Results for films that contain silicon: mean nearest-neighbour distance and surface energy

Calculated values of mean nearest-neighbour distance and surface energy follow for 10 films that contain silicon. Method: r2SCAN. Program: VASP.

| crystal | crystal structure | film | mean nearest-neighbour distance (Å) | surface energy (J/m²) |
|---|---|---|---|---|
| YbSi(001) | Cmcm | 11.5 Å | 2.72 | 0.95 |
| TiSi(010) | Cmmm | 8.3 Å | 2.63 | 1.19 |
| Ta2NbSi6(001) | C222 | 19.7 Å | 2.58 | 2.56 |
| HfPdSi(001) | Pnma | 11.3 Å | 2.56 | 2.54 |
| WMoSi3Ge(010) | Amm2 | 6.8 Å | 2.54 | 2.20 |
| SrScSi4(100) | I-4m2 | 8.4 Å | 2.52 | 0.75 |
| HfPtSi2(010) | Pmn2_1 | 5.7 Å | 2.46 | 1.49 |
| ZrSiS(100) | P4/nmm | 3.5 Å | 2.44 | 1.09 |
| Pd6Si2Ge(10-10) | P-62m | 5.7 Å | 2.39 | 1.55 |
| Si4C(11-20) | R3m | 5.2 Å | 2.08 | 1.12 |

In this set, the surface energy does not follow the mean nearest-neighbour distance in any clear way. For WMoSi3Ge(010) and SrScSi4(100) the mean nearest-neighbour distance is nearly equal, 2.54 Å against 2.52 Å, whilst the surface energy is 2.20 J/m² against 0.75 J/m². The lowest surface energy is that of SrScSi4(100), 0.75 J/m². The highest is that of Ta2NbSi6(001), 2.56 J/m².